The table below lists the volume per atom and Young's modulus of 8 crystals with the rock-salt structure. All values were calculated with r2SCAN+rVV10 in VASP.

| crystal | volume per atom (Å³) | Young's modulus (GPa) |
|---|---|---|
| ZnO | 9.697 | 195.7 |
| NaF | 11.778 | 106.5 |
| ZrN | 12.015 | 397.9 |
| CdSe | 22.737 | 88.9 |
| RbH | 26.370 | 21.9 |
| YSb | 29.677 | 101.1 |
| CsH | 31.306 | 16.9 |
| EuTe | 34.232 | 61.4 |

When the crystals were compared, those with a larger volume per atom mostly had a lower Young's modulus. An exception to this was ZrN: its volume per atom (12.015 Å³) was larger than that of ZnO (9.697 Å³), but its Young's modulus (397.9 GPa) was higher than that of ZnO (195.7 GPa).